## Calculated band gaps of crystals of three elements

To get a feel for how such data can be read, we start from a table of 13 crystals of three elements. Their band gaps were calculated with r2SCAN in VASP. For these calculations we started from crystal structures that had been relaxed with PBEsol. We should keep in mind that the mean atomic mass is fixed by the formula and is therefore not a calculated result.

| crystal | mean atomic mass (u) | band gap (eV) |
|---|---|---|
| Rb4HfSe4 (P-43m) | 92.92 | 3.2 |
| CdHgO2 (P3m1) | 86.25 | 0.0 |
| CaInAs (P6_3/mmc) | 76.61 | 0.0 |
| SrPbF4 (P4/mmm) | 61.80 | 4.7 |
| Zn2SeS (Cm) | 60.45 | 2.3 |
| Sn3PbO8 (Cmmm) | 57.61 | 0.7 |
| Fe3Co2Ni (P2/m) | 57.35 | 0.0 |
| HfMnO3 (R3c) | 56.29 | 2.7 |
| TiRuS4 (Cmmm) | 46.20 | 0.0 |
| CaCdO2 (P4/mmm) | 46.12 | 0.0 |
| NaRuO2 (R-3m) | 39.01 | 0.0 |
| Sc2CdO4 (spinel) | 38.05 | 3.4 |
| Sc3InO6 (R3) | 34.57 | 4.6 |

Fe3Co2Ni and HfMnO3 are close in mean atomic mass, at 57.35 u and 56.29 u, but they differ clearly in band gap, which is 0.0 eV for Fe3Co2Ni and 2.7 eV for HfMnO3. If we compare the mean atomic mass with the band gap, no clear pattern appears in these data.